For 12 films that contain zinc, the ionisation energy, electron affinity and minimum direct gap were calculated with PBEsol, using VASP, and the results are collected in the following table. The crystal structures had been relaxed with PBE before these calculations.

```
crystal           crystal structure                     film  ionisation energy (eV)  electron affinity (eV)  minimum direct gap (eV)
ZnO(10-10)                        –  11 Å, Zn at the surface                    5.89                   5.031                     0.86
ZnGeAsP(11-20)                  R3m                    8.0 Å                    4.96                   4.717                     0.49
MgZnCdO3(11-20)                P3m1                   10.1 Å                    5.52                   4.502                     1.05
ZnCd2Se3(100)                 I-4m2                    8.5 Å                    5.70                   4.343                     1.36
ZnBe3TeSe2S(010)                 Cm                   11.4 Å                    5.87                   4.237                     1.63
MgZnO2(010)                    C2/m                    7.6 Å                    4.88                   4.135                     0.80
ZnSO4(100)                      I-4                   10.0 Å                    8.33                   4.093                     4.26
CdZnS2(11-20)                   R3m                    6.0 Å                    5.99                   4.019                     1.97
MgZnSe2(11-20)                 P3m1                    8.3 Å                    6.07                   3.772                     2.29
Zn4CdTe5(100)                 I-4m2                    6.6 Å                    5.23                   3.684                     1.54
Mg3ZnO4(11-20)                 R-3m                    7.6 Å                    4.70                   3.440                     1.26
Zn3TeSeS(11-20)                P3m1                    4.1 Å                    5.81                   3.301                     2.51
```

A tendency can be seen in the table: a higher ionisation energy mostly comes with a larger minimum direct gap. Not every pair follows this pattern. For ZnO(10-10) the ionisation energy is 5.89 eV and for Zn4CdTe5(100) it is 5.23 eV, so ZnO(10-10) has the higher ionisation energy, yet the minimum direct gap of ZnO(10-10), 0.86 eV, is smaller than the 1.54 eV of Zn4CdTe5(100). Comparing ZnGeAsP(11-20) with Mg3ZnO4(11-20) yields one more exception: the ionisation energy is higher for ZnGeAsP(11-20) (4.96 eV) than for Mg3ZnO4(11-20) (4.70 eV), but the minimum direct gap of ZnGeAsP(11-20) (0.49 eV) is smaller than that of Mg3ZnO4(11-20) (1.26 eV).